**Table of mean nearest-neighbour distance, Young's modulus, bulk modulus and formation energy: crystals of three elements**

The table collects calculated mean nearest-neighbour distance, Young's modulus, bulk modulus and formation energy for 9 crystals of three elements. The method was PET-OMat-S, and the program UPET 0.3.1.

```
crystal,structure,mean nearest-neighbour distance (Å),Young's modulus (GPa),bulk modulus (GPa),formation energy (eV/atom)
Hg3PbTe4,Pm-3m,3.1372,38,42,-0.0661
TiGa2Ag,P-6m2,2.7780,131,94,-0.1995
Hg5Te3Se2,Imm2,2.7648,38,37,-0.1700
AlPtPb,Imma,2.7614,56,90,-0.3242
Nb6SiPb,Pm-3,2.6163,147,151,-0.0949
AlCuRu2,Heusler,2.5845,200,200,-0.0701
Cd3NiS4,Amm2,2.4039,44,54,-0.4504
Ni8Si7Ge,Pm,2.2961,159,160,-0.4489
AlGa3H12,R-3m,1.7479,62,28,0.1650
```

As a rule, though not always, the crystals whose Young's modulus is higher are also those whose bulk modulus is higher. An exception is AlGa3H12: its Young's modulus is higher than that of Hg3PbTe4 (62 GPa against 38 GPa), yet its bulk modulus is lower (28 GPa against 42 GPa).